We begin with a table of 11 films with (100) faces, giving the surface energy and mean nearest-neighbour distance of each as calculated with PET-OMat-S in the program UPET.

| crystal | crystal structure | film | surface energy (J/m²) | mean nearest-neighbour distance (Å) |
|---|---|---|---|---|
| NiAs2(100) | Pnnm | 9.5 Å | 1.2 | 2.3063 |
| ZrCo2Si2(100) | I4/mmm | 5.6 Å | 2.4 | 2.3423 |
| Sr2CuBr2O2(100) | I4/mmm | 4.0 Å | 0.6 | 2.3813 |
| Ni4Pt3(100) | C2/m | 5.3 Å | 2.4 | 2.4407 |
| PtGe(100) | Pnma | 11.7 Å | 1.1 | 2.4994 |
| TaNi3(100) | Pmmn | 6.4 Å | 2.3 | 2.5072 |
| Ga2InSb2P(100) | I-4m2 | 4.3 Å | 0.3 | 2.5200 |
| CsGaS2(100) | C2/c | 10.7 Å | 0.2 | 2.5879 |
| BaNbMnAs2(100) | I-4m2 | 8.0 Å | 1.0 | 2.6835 |
| Pb5TeS4(100) | C2/m | 12.4 Å | 0.3 | 2.8254 |
| GaSn(100) | I-4m2 | 16.6 Å | 0.3 | 2.9419 |

Crystals with a larger mean nearest-neighbour distance tend, on the whole, to have a lower surface energy. Compare TaNi3(100) with Sr2CuBr2O2(100). The mean nearest-neighbour distance of TaNi3(100) is larger (2.5072 Å against 2.3813 Å), while its surface energy is higher (2.3 J/m² against 0.6 J/m²).

Averaged over the 3 crystals that contain nickel, the surface energy comes to 2.0 J/m², compared with 0.8 J/m² for the rest. A near match in mean nearest-neighbour distance between PtGe(100) and TaNi3(100) (2.4994 Å against 2.5072 Å) does not carry over to the surface energy, which is 1.1 J/m² for PtGe(100) and 2.3 J/m² for TaNi3(100).